### Elemental crystals: longitudinal speed of sound, elastic constant C44, elastic constant C12 and Poisson's ratio

Using VASP 6.6.1 with optB86b-vdW, the longitudinal speed of sound, elastic constant C44, elastic constant C12 and Poisson's ratio were calculated for 9 elemental crystals. The table below shows what came out.

\begin{tabular}{lrrrr}
\hline
crystal & longitudinal speed of sound (km/s) & C44 (GPa) & C12 (GPa) & Poisson's ratio \\
\hline
C (diamond) & 17.901 & 557.2 & 130.9 & 0.0763 \\
Ge (diamond) & 4.806 & 50.9 & 40.2 & 0.2212 \\
Si (I4/mmm) & 8.137 & 49.6 & 57.6 & 0.2691 \\
Cu (fcc) & 4.937 & 83.2 & 132.2 & 0.3397 \\
Sn (diamond) & 3.478 & 26.2 & 29.8 & 0.2777 \\
Ru (fcc) & 6.846 & 250.2 & 244.4 & 0.2578 \\
Sn (P6\_3/mmc) & 3.517 & 17.0 & 28.3 & 0.2720 \\
Si (diamond) & 8.695 & 74.5 & 59.6 & 0.2227 \\
Ge (P6\_3/mmc) & 4.787 & 33.0 & 35.0 & 0.2281 \\
\hline
\end{tabular}

Among these crystals, the longitudinal speed of sound is highest for C, where it reaches 17.901 km/s. It is lowest for Sn (diamond), at 3.478 km/s. The elastic constant C44 and the longitudinal speed of sound tend to go together here. In most cases, a crystal whose elastic constant C44 is higher also has a longitudinal speed of sound that is higher, although there can be exceptions. We can see an exception when we compare Cu with Si (I4/mmm). Cu has the higher elastic constant C44 (83.2 GPa against 49.6 GPa), and yet its longitudinal speed of sound of 4.937 km/s is lower than the 8.137 km/s of Si (I4/mmm). Likewise, Ru and Si (diamond) do not fit the tendency. The elastic constant C44 of Ru (250.2 GPa) is higher than that of Si (diamond) (74.5 GPa), while the longitudinal speed of sound of Ru (6.846 km/s) is lower than the longitudinal speed of sound of Si (diamond) (8.695 km/s).